Table of formation energy, isotopically pure lattice thermal conductivity at 300 K and density for crystals that contain aluminium

This table gives the formation energy, isotopically pure lattice thermal conductivity at 300 K and density for 9 crystals that contain aluminium. The values come from calculations with PET-OMat-S, done in UPET 0.3.1. Unlike the other columns, the mean atomic mass comes from the formula alone.

| crystal | structure | formation energy (eV/atom) | mean atomic mass (u) | lattice thermal conductivity at 300 K, single isotopes (W/(m K)) | density (g/cm³) |
|---|---|---|---|---|---|
| InAlN2 | Pmc2_1 | -0.68 | 42 | 62.2 | 5.4 |
| ScAlGa2N4 | P-42m | -0.96 | 33 | 56.7 | 4.5 |
| Al2In3N5 | I-4m2 | -0.49 | 47 | 52.1 | 5.7 |
| AlSb | zinc blende | -0.15 | 74 | 39.2 | 4.1 |
| GaAlP2 | Pmn2_1 | -0.52 | 40 | 38.9 | 3.2 |
| AlGa2InP4 | Amm2 | -0.40 | 51 | 30.6 | 3.8 |
| Al2Ga3Sb5 | Imm2 | -0.14 | 87 | 25.2 | 4.8 |
| Al2In2AsP3 | Amm2 | -0.39 | 56 | 23.7 | 3.9 |
| Al2In3Sb5 | I-4m2 | -0.11 | 101 | 8.7 | 4.9 |

The isotopically pure lattice thermal conductivity at 300 K ranges from 8.7 W/(m K) for Al2In3Sb5 to 62.2 W/(m K) for InAlN2. Most crystals with a higher isotopically pure lattice thermal conductivity at 300 K have a lower formation energy. The rule is not strict.

AlSb does not fit the pattern when set beside AlGa2InP4. Its isotopically pure lattice thermal conductivity at 300 K is higher (39.2 W/(m K) against 30.6 W/(m K)). Its formation energy is higher (-0.15 eV/atom against -0.40 eV/atom). The 3 crystals that contain nitrogen have a mean isotopically pure lattice thermal conductivity at 300 K of 57.0 W/(m K). For the others, the mean is 27.7 W/(m K).

These results say nothing about whether each crystal can be made. Some have so far only been described on paper.